Calculations with PBEsol, run in the unnamed plane-wave code, provide the minimum optical phonon frequency and volume per atom of the 8 crystals that contain tellurium listed below. The mean atomic mass given in the table is derived from the composition rather than from the calculations.

| crystal | structure | min. optical phonon at Γ (cm⁻¹) | volume per atom (Å³) | mean atomic mass (u) |
|---|---|---|---|---|
| Cd3HgTe4 | P3m1 | 20 | 34.26 | 131.03 |
| RuTeSe | Pmn2_1 | 109 | 20.22 | 102.55 |
| MgCdTe2 | Pmc2_1 | 27 | 33.77 | 97.98 |
| MgCdTe2 | P-4m2 | 41 | 33.75 | 97.98 |
| ZnTe | P6_422 | 43 | 25.11 | 96.49 |
| Zn2TeSe | I-42d | 60 | 25.00 | 84.33 |
| Cu2TeSe | P-6m2 | 87 | 18.05 | 83.42 |
| Pd3TeO6 | R3 | 94 | 12.19 | 54.29 |

A larger volume per atom is usually accompanied by a lower minimum optical phonon frequency in this table. Not every crystal fits. RuTeSe has a larger volume per atom than Cu2TeSe (20.22 Å³ against 18.05 Å³), but a higher minimum optical phonon frequency (109 cm⁻¹ against 87 cm⁻¹). At the upper end of the range of volumes per atom stands Cd3HgTe4 with 34.26 Å³, and at the lower end Pd3TeO6 with 12.19 Å³. A mean volume per atom of 33.93 Å³ is found for the 3 entries that contain cadmium, against 20.11 Å³ for the rest of the table.